# Table of surface energy, mean nearest-neighbour distance and work function: films with (100) faces

Below are surface energy, mean nearest-neighbour distance and work function of 17 films with (100) faces, all computed with PBEsol in Quantum ESPRESSO.

| crystal | crystal structure | film | surface energy (J/m²) | mean nearest-neighbour distance (Å) | work function (eV) |
|---|---|---|---|---|---|
| BaIn4(100) | I4/mmm | 9.9 Å | 0.58 | 3.098 | 3.77 |
| Zr2CN(100) | P4/nmm | 9.8 Å | 3.27 | 2.213 | 3.02 |
| TaWN2(100) | Pmn2_1 | 9.2 Å | 1.59 | 1.970 | 3.89 |
| Rh2IrSn(100) | I4/mmm | 4.0 Å | 1.88 | 2.562 | 4.60 |
| Y2Sc3N5(100) | C2/m | 4.7 Å | 3.08 | 2.080 | 3.20 |
| Ca3Hg2(100) | P4/mbm | 12.6 Å | 0.75 | 3.122 | 3.06 |
| Ti2Mo3(100) | C2/m | 6.3 Å | 2.56 | 2.557 | 3.43 |
| MgAlB4(100) | Immm | 4.6 Å | 2.80 | 1.910 | 4.71 |
| Cd3Os4Si3(100) | C2/m | 14.0 Å | 1.42 | 2.507 | 3.90 |
| La2Sb(100) | I4/mmm | 4.6 Å | 0.92 | 3.183 | 2.78 |
| Ti2CN(100) | Pmmn | 9.0 Å | 3.55 | 2.034 | 3.71 |
| NiRuGe2(100) | Pmn2_1 | 6.3 Å | 1.86 | 2.351 | 4.61 |
| MgPb(100) | Pmma | 8.0 Å | 0.49 | 3.173 | 3.77 |
| In2Hg(100) | I4/mmm | 3.4 Å | 0.54 | 2.955 | 4.16 |
| FeCo2WP2(100) | Pmn2_1 | 7.2 Å | 2.65 | 2.228 | 4.89 |
| IrO2(100) | rutile | 11.2 Å | 2.26 | 1.951 | 6.08 |
| Hf4P4C(100) | I4/mmm | 6.8 Å | 0.99 | 2.387 | 4.22 |

Crystals with a larger mean nearest-neighbour distance mostly have a lower surface energy. Zr2CN(100) and IrO2(100) break the pattern. The mean nearest-neighbour distance of Zr2CN(100) is larger (2.213 Å against 1.951 Å), but its surface energy is higher (3.27 J/m² against 2.26 J/m²). Another exception: Ti2Mo3(100) has a larger mean nearest-neighbour distance than TaWN2(100) (2.557 Å against 1.970 Å) and still a higher surface energy (2.56 J/m² against 1.59 J/m²).